## Table of change in volume per atom and density of states near the Fermi level for point defects in crystals that contain carbon

Below are 9 point defects in crystals that contain carbon with their change in volume per atom and density of states near the Fermi level. All values were calculated with LDA using VASP.

\begin{tabular}{lrrrr}
\hline
crystal & crystal structure & defect & change in volume (\%) & DOS within 0.4 eV of the Fermi level (states/eV per atom) \\
\hline
Mo3Si5C8 & P3m1 & 4.17\% N & -0.567 & 0.398 \\
TaNbMo2C2 & P3m1 & 25\% N & -0.163 & 0.480 \\
TiNbCN & P3m1 & Mo-doped, cell of 36 atoms & 0.069 & 0.350 \\
NbSi2C3 & P3m1 & 5.56\% B & 0.501 & 0.287 \\
Si3GeSnC3 & P3m1 & Pb-doped, cell of 32 atoms & 0.804 & 0.191 \\
Ti3CN2 & P2\_1/m & 12.5\% B & 1.385 & 0.309 \\
Si6GeC5 & Pmm2 & 16.7\% Ga & 2.323 & 0.204 \\
Ti4CN3 & Pmmm & 8.33\% Cl & 3.763 & 0.391 \\
HfTaC2 & R-3m & 25\% Cl & 15.811 & 0.456 \\
\hline
\end{tabular}

There is no clear connection between the change in volume per atom and the density of states near the Fermi level for these crystals. HfTaC2 with 25% Cl comes out on top for change in volume per atom with 15.811 %, while Mo3Si5C8 with 4.17% N sits at the bottom with -0.567 %.